Crystals of space group Pm that contain nitrogen: calculated lattice parameter b and band gap

The following data cover 15 crystals of space group Pm that contain nitrogen. For each crystal they give the lattice parameter b and band gap, calculated with PBE in VASP.

| crystal | b (Å) | band gap (eV) |
|---|---|---|
| Pb3P2N2 | 3.77 | 0.0 |
| ScGa2InN4 | 3.37 | 1.4 |
| ZrHfSi2Ge2N8 | 3.15 | 2.0 |
| AlGaIn6N8 | 3.46 | 0.0 |
| Y2GaBN4 | 3.37 | 1.9 |
| Al2GaInP2N2 | 3.56 | 0.0 |
| GaInAsN | 3.76 | 0.0 |
| AlGa2BiN4 | 3.29 | 0.0 |
| NbW2CN2 | 2.89 | 0.0 |
| Ta2NbCN2 | 2.93 | 0.0 |
| Al4In4P3N5 | 3.63 | 0.0 |
| Hf2Ti3Mo3N8 | 3.05 | 0.0 |
| Al7BN8 | 3.08 | 3.9 |
| Y3Sc2In3N8 | 3.69 | 1.2 |
| YAl2InN4 | 3.38 | 1.1 |

The lattice parameter b and the band gap do not appear to be related in any clear way in these data. Pb3P2N2 shows the largest lattice parameter b in the table, with 3.77 Å. NbW2CN2 lies at the other end, with 2.89 Å.

The 3 crystals that contain phosphorus have a mean lattice parameter b of 3.65 Å. The remaining crystals average 3.29 Å. Hf2Ti3Mo3N8 and Al7BN8 have nearly the same lattice parameter b, 3.05 Å and 3.08 Å. Their band gaps differ clearly, at 0.0 eV and 3.9 eV.